# Change in volume per atom and maximum gap near the Fermi level of niobium-doped crystals

We calculated the change in volume per atom and maximum gap near the Fermi level of 7 niobium-doped crystals with PBEsol, using the unnamed plane-wave code. The results are listed below.

<table>
<tr><th>crystal</th><th>crystal structure</th><th>defect</th><th>change in volume (%)</th><th>max. gap near the Fermi level (eV)</th></tr>
<tr><td>K3TaO8</td><td>I-42m</td><td>Nb-doped, cell of 48 atoms</td><td>-0.053</td><td>3.001</td></tr>
<tr><td>Ba2ZrHfO6</td><td>P4/mmm</td><td>Nb-doped, cell of 40 atoms</td><td>-0.775</td><td>2.959</td></tr>
<tr><td>Si2N2O</td><td>Cmc2_1</td><td>Nb-doped, cell of 40 atoms</td><td>2.506</td><td>2.828</td></tr>
<tr><td>ScVO4</td><td>I4_1/amd</td><td>Nb-doped, cell of 36 atoms</td><td>1.792</td><td>2.724</td></tr>
<tr><td>MgCdSn2O6</td><td>R3</td><td>Nb-doped, cell of 40 atoms</td><td>0.479</td><td>1.845</td></tr>
<tr><td>SiGeSn2O8</td><td>Cmm2</td><td>Nb-doped, cell of 48 atoms</td><td>-0.089</td><td>1.689</td></tr>
<tr><td>ZnS</td><td>wurtzite</td><td>Nb-doped, cell of 36 atoms</td><td>1.236</td><td>1.557</td></tr>
</table>

Knowing the maximum gap near the Fermi level of a crystal in this table tells little about its change in volume per atom. Of all entries, Nb-doped Si2N2O has the largest change in volume per atom (2.506 %) and Nb-doped Ba2ZrHfO6 the smallest change in volume per atom (-0.775 %).